We calculate the volume per atom, Poisson's ratio, Debye temperature and linear thermal expansion coefficient at 300 K of 10 crystals of three elements with PET-OMAD-S, using UPET, and collect the values in the table below.

| crystal | volume per atom (Å³) | Poisson's ratio | elastic Debye temperature (K) | linear thermal expansion at 300 K (×10⁻⁶/K) |
|---|---|---|---|---|
| B3PN2 (Imm2) | 7.62 | 0.181 | 1339 | 2.4 |
| ScInN2 (I-42d) | 14.83 | 0.358 | 389 | 3.2 |
| InBN2 (I-42d) | 9.55 | 0.270 | 663 | 3.7 |
| Mg4Te3Se (Cm) | 31.39 | 0.357 | 188 | 5.9 |
| ZnCd2Se3 (I-4m2) | 26.11 | 0.346 | 206 | 6.0 |
| Y4As3P (Pm-3m) | 23.36 | 0.255 | 349 | 7.0 |
| Lu3TlC (Pm-3m) | 21.08 | 0.200 | 281 | 10.0 |
| MgGeSe3 (R-3) | 22.16 | 0.339 | 249 | 10.9 |
| MgPtSb (half-Heusler) | 20.59 | 0.338 | 237 | 13.2 |
| CsRbF2 (P4/mmm) | 24.37 | 0.293 | 195 | 41.2 |

In general, the Debye temperature falls as the volume per atom rises, although not in every case. Y4As3P departs from this tendency: its volume per atom is larger than that of MgPtSb (23.36 Å³ against 20.59 Å³), yet its Debye temperature is higher (349 K against 237 K). B3PN2 marks the lower end of the volume per atom values with 7.62 Å³, and Mg4Te3Se the upper end with 31.39 Å³. For the 3 crystals that contain nitrogen, the mean volume per atom comes to 10.67 Å³. The remaining crystals average 24.15 Å³.